## Crystals that contain cadmium: elastic constant C44, elastic constant C12 and elastic constant C11

For 11 crystals that contain cadmium, elastic constant C44, elastic constant C12 and elastic constant C11 were calculated with MACE-MPA-0 using MACE. The results are given below.

| crystal | C44 (GPa) | C12 (GPa) | C11 (GPa) |
|---|---|---|---|
| In2CdS4 (I-4) | 26.8 | 24.2 | 39.9 |
| TlCd3 (R-3m) | 5.4 | 24.6 | 28.4 |
| Cd6Sb3As (R-3m) | 6.7 | 29.8 | 38.4 |
| MgCdHg8Se10 (P3m1) | 11.5 | 34.9 | 57.9 |
| LiCdPO4 (I-4) | 28.1 | 38.8 | 85.8 |
| Cd4As2Se (P-6m2) | 7.6 | 40.1 | 58.5 |
| CdCuAgSiS4 (I-4) | 25.3 | 57.3 | 83.9 |
| Zn5Cd2O7 (R3m) | 24.1 | 82.3 | 162.9 |
| MgCdGe2O6 (R3) | 53.3 | 135.0 | 315.0 |
| ZnCdNi4O8 (F-43m) | 77.6 | 172.5 | 146.1 |
| Sc2CdSnO6 (P-6m2) | 39.1 | 186.8 | 200.4 |

ZnCdNi4O8 has the highest elastic constant C44, at 77.6 GPa. TlCd3 has the lowest, at 5.4 GPa. Elastic constant C44 and elastic constant C11 tend to move together here. Crystals with a higher elastic constant C44 mostly show a higher elastic constant C11. Compared with Cd4As2Se, In2CdS4 has a higher elastic constant C44 (26.8 GPa against 7.6 GPa) but a lower elastic constant C11 (39.9 GPa against 58.5 GPa), contrary to the tendency. Averaged over the 5 entries that contain oxygen, the elastic constant C44 is 44.4 GPa, compared with 13.9 GPa for the rest.